Crystals of three elements and their density and maximum zone-centre phonon frequency without LO shift

We calculated the density and maximum zone-centre phonon frequency without LO shift of 9 crystals of three elements with PET-OMAD-S, using UPET 0.3.1, and collected the results in the table. The mean atomic mass column needs no calculation of the crystal. The formula fixes it.

```
crystal    structure  mean atomic mass (u)  density (g/cm³)  max. phonon at Γ, no LO shift (cm⁻¹)
ZnCdPt2       P4/mmm                141.99           15.426                                   210
MgAuPd6       P4/mmm                107.47           11.899                                   264
HfTiGe2       Pmn2_1                 92.90            9.214                                   280
W3MoO12           P4                 52.47            6.392                                  1039
MoPbO5          Amm2                 54.73            5.994                                   884
Ca3Zn4Sb4       Immm                 78.98            5.524                                   223
In7As2P5          C2                 79.18            5.023                                   331
Si4Ge3Sn3       Imm2                 68.64            4.592                                   361
NaBiS2         P-6m2                 74.02            4.237                                   342
```

In most cases a crystal with a higher mean atomic mass than another has a lower maximum zone-centre phonon frequency without LO shift. An exception is HfTiGe2: its mean atomic mass is higher than that of Ca3Zn4Sb4 (92.90 u against 78.98 u), yet its maximum zone-centre phonon frequency without LO shift is higher (280 cm⁻¹ against 223 cm⁻¹).